A table of mean nearest-neighbour distance and layer spacing for sheets that contain tellurium

For 16 sheets that contain tellurium, the mean nearest-neighbour distance and layer spacing were calculated with PET-OMat-S+D3(BJ) in UPET 0.3.1, and the table gathers the results.

| crystal | form | mean nearest-neighbour distance (Å) | layer spacing (Å) |
|---|---|---|---|
| WTeS | 3 layers | 2.5247 | 6.46 |
| CrSiTe3 | 2 layers | 2.5204 | 6.70 |
| In2Te5 | 2 layers | 2.8263 | 6.71 |
| WTeSe | turned 180°, Te over Se | 2.6057 | 7.22 |
| Ga3In3Te4Se2 | 2 layers | 2.6310 | 7.44 |
| Ga4Te2SeS | 2 layers | 2.4740 | 8.08 |
| Ga2In4TeSe5 | 2 layers | 2.6029 | 8.25 |
| ZnPbTe2 | 3 layers | 2.7581 | 8.39 |
| In4TeSe2S | 2 layers | 2.6459 | 8.40 |
| In6Te3Se2S | 2 layers | 2.7180 | 8.46 |
| GaInTe2 | 2 layers | 2.6990 | 8.50 |
| As2Te2S | 2 layers | 2.7481 | 9.54 |
| InSb3Te4Se2 | 2 layers | 2.9160 | 9.66 |
| BiAsTeSe2 | turned 180°, Te over Bi | 2.8325 | 9.68 |
| Sb2Te2Se | turned 180°, Se over Sb | 2.9498 | 9.91 |
| Bi2Te3 | parallel, Te over Te | 3.0913 | 11.27 |

At the top stands Bi2Te3, whose layer spacing of 11.27 Å is the largest in the table. At the other end lies WTeS, at 6.46 Å. Sorting the table by layer spacing reveals a broad trend: crystals with a larger layer spacing mostly have a larger mean nearest-neighbour distance too. One pair that goes against it is In4TeSe2S and In2Te5. Although In4TeSe2S has the larger layer spacing, 8.40 Å compared with 6.71 Å, its mean nearest-neighbour distance of 2.6459 Å is smaller than the 2.8263 Å of In2Te5.